Calculations with LDA, run in FLEUR, provide the band gap and effective electron mass of the 10 crystals that contain lutetium in the table below. A relaxation with PBE precedes these calculations and supplies the structures. The mean atomic mass in the table follows from the formula rather than from the calculations.

| crystal | structure | band gap (eV) | electron mass (mₑ) | mean atomic mass (u) |
|---|---|---|---|---|
| LaLuAl2O6 | I-42m | 3.79 | 0.7 | 46.38 |
| LaLuMgO4 | I4mm | 2.83 | 0.6 | 57.45 |
| KLuS2 | R-3m | 2.13 | 0.5 | 69.55 |
| NaLuS2 | R-3m | 2.11 | 0.5 | 65.52 |
| RbLuS2 | R-3m | 2.10 | 0.5 | 81.14 |
| LuYO3 | R-3c | 2.95 | 0.4 | 62.37 |
| CsLuS2 | R-3m | 1.89 | 0.4 | 93.00 |
| LuYAl2O6 | P-3m1 | 3.36 | 0.4 | 41.38 |
| Lu2AlGaO6 | R3 | 3.92 | 0.4 | 54.26 |
| LuAlO3 | R3c | 4.85 | 0.4 | 49.99 |

The band gap ranges from 1.89 eV for CsLuS2 to 4.85 eV for LuAlO3. As a rule, the band gap is smaller where the mean atomic mass is higher.

The tendency does not hold for Lu2AlGaO6 and LuYAl2O6. Although Lu2AlGaO6 has a higher mean atomic mass (54.26 u against 41.38 u), its band gap is larger than that of LuYAl2O6 (3.92 eV against 3.36 eV). Steps down the group sometimes raise and sometimes lower the band gap, as the series NaLuS2 2.11 eV, KLuS2 2.13 eV, RbLuS2 2.10 eV, CsLuS2 1.89 eV shows. The 4 crystals that contain aluminium have a mean band gap of 3.98 eV, the others a mean of 2.33 eV.

The band gaps here come from LDA, which usually gives smaller values than measurements do. Some of these crystals exist only on paper, and calculations like these cannot show whether all of them can be made.